**Debye temperature, effective hole mass and bulk modulus of crystals of three elements**

For 8 crystals of three elements I computed Debye temperature, effective hole mass and bulk modulus at the vdW-DF-cx level in SIESTA. The table gives the values. The mean atomic mass is not a result of the calculations. It follows directly from the formula.

| crystal | elastic Debye temperature (K) | mean atomic mass (u) | hole mass (mₑ) | bulk modulus (GPa) |
|---|---|---|---|---|
| NaLi2P (Heusler) | 522.9 | 17.0 | 0.4 | 37.59 |
| Na4BrF3 (Pm-3m) | 343.4 | 28.6 | 1.8 | 29.26 |
| Mg3Te2Se (Immm) | 322.4 | 67.8 | 0.5 | 53.55 |
| Na2BrF (P4/mmm) | 294.6 | 36.2 | 1.8 | 27.42 |
| LiNbCl6 (R-3) | 262.0 | 39.1 | 1.3 | 21.18 |
| Na4Br3F (Pm-3m) | 249.6 | 43.8 | 1.9 | 23.37 |
| Li4HI3 (Pm-3m) | 246.1 | 51.2 | 1.3 | 22.44 |
| Cs3RbCl4 (Im-3m) | 191.1 | 78.2 | 1.3 | 23.61 |

On the whole, a higher bulk modulus goes with a higher Debye temperature in this table. This does not hold for Cs3RbCl4 and LiNbCl6. Although Cs3RbCl4 has the higher bulk modulus (23.61 GPa against 21.18 GPa), its Debye temperature of 191.1 K is lower than that of LiNbCl6, 262.0 K.